**Computed values of minimum direct gaps for crystals of three elements**

For 10 crystals of three elements, the minimum direct gaps were calculated with LDA using CP2K 2026.2. The results are collected in the following table. The structures used here are those obtained from a relaxation with PBE+D3(BJ). The mean atomic mass is derived from the formula alone and does not come from the calculations.

| crystal | mean atomic mass (u) | minimum direct gap (eV) |
|---|---|---|
| MoTeSe (P3m1) | 100.84 | 0.731 |
| NaGeI3 (P2_1/m) | 95.26 | 1.812 |
| Sn5Se9S (P3m1) | 89.09 | 0.644 |
| Mo4Se7S (P3m1) | 80.72 | 0.998 |
| Sc4Te3Se3 (P2/m) | 79.95 | 0.391 |
| CaPbF4 (P4/nmm) | 53.88 | 4.118 |
| MgSnO2 (P2_1/m) | 43.75 | 2.189 |
| Al2SeS (P3m1) | 41.25 | 2.122 |
| VAsO5 (Pmn2_1) | 29.41 | 1.642 |
| AlB7P8 (Imm2) | 21.90 | 0.697 |

For these crystals, knowing the mean atomic mass gives little indication of the minimum direct gap.